**Data set: mean nearest-neighbour distance and band gap of crystals of space group C2/c that contain silver**

The table below gives calculated mean nearest-neighbour distance and band gap for 12 crystals of space group C2/c that contain silver, obtained with PBE as implemented in VASP 6.6.1. Unlike the other columns, the mean atomic mass comes straight from the composition and involves no calculation of the crystal. Band gaps calculated with PBE are usually smaller than measured ones.

| crystal | mean nearest-neighbour distance (Å) | band gap (eV) | mean atomic mass (u) |
|---|---|---|---|
| TaNbAg2O6 | 2.048 | 2.209 | 58.56 |
| BaCuAgO2 | 2.053 | 1.699 | 68.15 |
| Ag2CO3 | 1.563 | 1.476 | 45.96 |
| AgSbS2 | 2.474 | 1.354 | 73.44 |
| Ag2PbO2 | 2.140 | 1.347 | 90.99 |
| CaAg2O2 | 2.123 | 1.340 | 57.56 |
| AgBiO2 | 2.246 | 1.157 | 87.21 |
| NbAg3O4 | 1.983 | 1.133 | 60.06 |
| Ag2PdP2O7 | 1.715 | 1.114 | 41.34 |
| VAg3O4 | 1.910 | 0.987 | 54.82 |
| MgAg2 | 2.870 | 0.000 | 80.02 |
| LiAgPtH2 | 1.817 | 0.000 | 62.38 |

Within this table, band gap and mean nearest-neighbour distance show no clear relationship. Splitting the table, the 9 crystals that contain oxygen average 1.385 eV in band gap, and the remainder 0.451 eV.